**Computed density of states near the Fermi level and Fermi velocity in crystals of space group F-43m**

For this exercise I calculated the density of states near the Fermi level and Fermi velocity of 8 crystals of space group F-43m with LDA, running Elk, and collected the results in the table below. The crystal structures come from an earlier relaxation with PBEsol. The formula alone fixes the mean atomic mass, so this column does not depend on the calculations.

| crystal | DOS within 0.2 eV of the Fermi level (states/eV per atom) | mean atomic mass (u) | mean Fermi velocity (×10⁵ m/s) |
|---|---|---|---|
| Li2AuSn | 0.25 | 82 | 10.56 |
| CuAgPdSn | 0.33 | 99 | 10.19 |
| Li2AgSn | 0.26 | 60 | 10.14 |
| Li2CuSn | 0.26 | 49 | 10.01 |
| NiCuAgSn | 0.39 | 87 | 8.39 |
| Na2InSn | 0.60 | 70 | 6.71 |
| Na2InPb | 0.63 | 92 | 6.50 |
| MnCoNiGe | 0.96 | 61 | 2.81 |

In most cases, the crystals whose Fermi velocity is higher are those whose density of states near the Fermi level is lower. Compare CuAgPdSn with Li2CuSn: with Fermi velocity values of 10.19 ×10⁵ m/s and 10.01 ×10⁵ m/s, the Fermi velocity of CuAgPdSn is higher. Its density of states near the Fermi level, however, is higher, at 0.33 states/eV per atom against 0.26 states/eV per atom. I find a steady rise in the Fermi velocity along Li2CuSn 10.01 ×10⁵ m/s, Li2AgSn 10.14 ×10⁵ m/s, Li2AuSn 10.56 ×10⁵ m/s, a series in which just one element moves down a group.